**Mean nearest-neighbour distance and formation energy of crystals of space group Pmm2**

The table listed the mean nearest-neighbour distance and formation energy of 7 crystals of space group Pmm2, calculated with HSE06 in VASP. The mean atomic mass was not a calculated result. It followed directly from the chemical formula.

```json
[
  {"crystal": "ZrSnO4", "mean atomic mass (u)": 46, "mean nearest-neighbour distance (Å)": 2.07, "formation energy (eV/atom)": -2.648},
  {"crystal": "AlGaTeS2", "mean atomic mass (u)": 58, "mean nearest-neighbour distance (Å)": 2.34, "formation energy (eV/atom)": -0.838},
  {"crystal": "AlGaAsP", "mean atomic mass (u)": 51, "mean nearest-neighbour distance (Å)": 2.40, "formation energy (eV/atom)": -0.578},
  {"crystal": "Al5Sb3Te3", "mean atomic mass (u)": 80, "mean nearest-neighbour distance (Å)": 2.63, "formation energy (eV/atom)": -0.405},
  {"crystal": "GaInAsP", "mean atomic mass (u)": 73, "mean nearest-neighbour distance (Å)": 2.46, "formation energy (eV/atom)": -0.388},
  {"crystal": "GaBAsP", "mean atomic mass (u)": 47, "mean nearest-neighbour distance (Å)": 2.14, "formation energy (eV/atom)": -0.162},
  {"crystal": "Na4P3C4N", "mean atomic mass (u)": 21, "mean nearest-neighbour distance (Å)": 1.87, "formation energy (eV/atom)": 0.428}
]
```

Between the mean atomic mass and the formation energy, the table revealed no consistent tendency. The formation energy ranged from -2.648 eV/atom for ZrSnO4 to 0.428 eV/atom for Na4P3C4N. For the 4 crystals that contain phosphorus, the mean formation energy came to -0.175 eV/atom. The remaining crystals averaged -1.297 eV/atom.